### Volume per atom, Poisson's ratio, longitudinal speed of sound and transverse speed of sound of crystals that contain chromium

The table lists volume per atom, Poisson's ratio, longitudinal speed of sound and transverse speed of sound for 11 crystals that contain chromium. All values were calculated with SevenNet-0 in SevenNet.

```
crystal   structure  volume per atom (Å³)  Poisson's ratio  longitudinal speed of sound (km/s)  transverse speed of sound (km/s)
VCrB2            Cm                 8.740           0.3424                                 8.5                              4.15
CrHO2          Pnma                 8.587           0.3128                                 7.5                              3.91
Ti2CrN3        Immm                 9.310           0.3388                                 7.9                              3.88
ZrTiCrN3       I4mm                10.439           0.3514                                 7.8                              3.74
TiV2CrO8       C2/m                12.449           0.3046                                 6.0                              3.15
TaCrC2         R-3m                10.031           0.3365                                 6.0                              2.96
CrB2         P6/mmm                 7.668           0.4320                                 8.1                              2.81
Cr2NiS4      spinel                16.207           0.3507                                 5.4                              2.57
MnCr2As3      P-3m1                16.090           0.2874                                 4.1                              2.25
NaCrTe2        R-3m                26.628           0.2912                                 3.3                              1.78
HfTaCrN3       Imm2                10.635           0.4437                                 5.2                              1.64
```

The transverse speed of sound ranges from 1.64 km/s for HfTaCrN3 to 4.15 km/s for VCrB2. Mostly, the transverse speed of sound is higher in crystals whose longitudinal speed of sound is higher. The tendency does not always hold. For CrB2, the longitudinal speed of sound is higher than for CrHO2 (8.1 km/s against 7.5 km/s), and still its transverse speed of sound is lower (2.81 km/s against 3.91 km/s). Mean transverse speed of sound: 3.59 km/s for the 3 crystals that contain titanium, 2.76 km/s for the others.